## Crystals that contain rhodium: computed density and Fermi velocity

The table below lists density and Fermi velocity for 7 crystals that contain rhodium, all calculated with RPBE in Quantum ESPRESSO.

| crystal | density (g/cm³) | mean Fermi velocity (×10⁵ m/s) |
|---|---|---|
| Al2RhRu (P4/mmm) | 7.808 | 5.56 |
| Al2RhIr (P4/mmm) | 10.475 | 4.38 |
| Al2CuRh (P4/mmm) | 6.660 | 6.68 |
| InRh (CsCl type) | 10.317 | 3.89 |
| MgRh (CsCl type) | 6.726 | 5.85 |
| AlRh (CsCl type) | 7.881 | 5.41 |
| FeRh (CsCl type) | 9.357 | 2.89 |

In most cases a higher density goes along with a lower Fermi velocity. The trend breaks for Al2RhIr and FeRh. With 10.475 g/cm³ against 9.357 g/cm³, the density of Al2RhIr is higher, while its Fermi velocity of 4.38 ×10⁵ m/s is higher than the 2.89 ×10⁵ m/s of FeRh.